Below are 8 films with (010) faces. For each, the ionisation energy, electron affinity and minimum direct gap are given. The values come from r2SCAN calculations in VASP. The crystal structures were relaxed beforehand with a different method, PBE.

```
crystal         crystal structure    film  ionisation energy (eV)  electron affinity (eV)  minimum direct gap (eV)
TiSnO4(010)                  Cmmm  13.4 Å                    7.66                   5.455                     2.20
Ge2SnTe3(010)                  Cm   6.5 Å                    4.91                   4.342                     0.73
Si2Ge2SnC(010)                 Cm   3.7 Å                    5.02                   4.089                     1.14
Al2O3(010)                   Pnnm   9.7 Å                    7.82                   4.074                     3.75
ZrTiO4(010)              P2_12_12   7.7 Å                    6.72                   3.740                     2.98
GaCuSeS(010)                   Cc   3.9 Å                    5.82                   3.559                     2.33
ZrHfO4(010)                P2_1/c   9.8 Å                    8.00                   3.451                     4.55
AlH3(010)                    Pnnm  11.1 Å                    6.55                   3.164                     3.41
```

Of all entries, ZrHfO4(010) has the largest minimum direct gap: 4.55 eV. At the other end is Ge2SnTe3(010), with 0.73 eV. There is a positive tendency. Where the ionisation energy is higher, the minimum direct gap is mostly larger too.

Not every pair fits. For TiSnO4(010) the ionisation energy is 7.66 eV and the minimum direct gap is 2.20 eV. For AlH3(010) they are 6.55 eV and 3.41 eV. The minimum direct gap of TiSnO4(010) is smaller, although its ionisation energy is higher. Of the crystals listed, 3 contain tin. Mean minimum direct gap: 1.36 eV. Mean for the remainder: 3.40 eV.